We calculated the band gap, mean nearest-neighbour distance and effective electron mass of 14 crystals of space group I4/mcm with PBEsol, using GPAW, and collected the results in this table.

| crystal | band gap (eV) | mean nearest-neighbour distance (Å) | electron mass (mₑ) |
|---|---|---|---|
| CsPbI3 | 1.29 | 3.3021 | 0.17 |
| Cs3CdBr5 | 3.11 | 3.0431 | 0.43 |
| Cs3MgBr5 | 3.84 | 2.9870 | 0.34 |
| NaInTe2 | 0.54 | 2.9803 | 0.21 |
| Cs3ZnBr5 | 3.71 | 2.9307 | 0.37 |
| CsInSe2 | 1.72 | 2.8529 | 0.22 |
| KInSe2 | 1.69 | 2.8174 | 0.21 |
| BaHfS3 | 1.20 | 2.6312 | 0.32 |
| NaGaS2 | 2.48 | 2.5026 | 0.43 |
| NaPdPSe4 | 0.72 | 2.3915 | 0.40 |
| BaZrO3 | 3.17 | 2.2473 | 0.48 |
| TiPb3O5 | 1.57 | 2.1265 | 0.85 |
| Na3SeO4F | 3.53 | 2.0001 | 0.58 |
| YAlO3 | 3.62 | 1.9630 | 0.64 |

The effective electron mass and the mean nearest-neighbour distance mostly move in opposite directions, so a larger effective electron mass usually means a smaller mean nearest-neighbour distance. Cs3CdBr5 and KInSe2 go against the trend. With 0.43 mₑ against 0.21 mₑ, Cs3CdBr5 has the larger effective electron mass, yet its mean nearest-neighbour distance of 3.0431 Å is larger than the 2.8174 Å of KInSe2. The largest effective electron mass in the table belongs to TiPb3O5, at 0.85 mₑ, and the smallest effective electron mass belongs to CsPbI3, at 0.17 mₑ. On average, the effective electron mass is 0.64 mₑ for the 4 crystals that contain oxygen and 0.31 mₑ for the rest.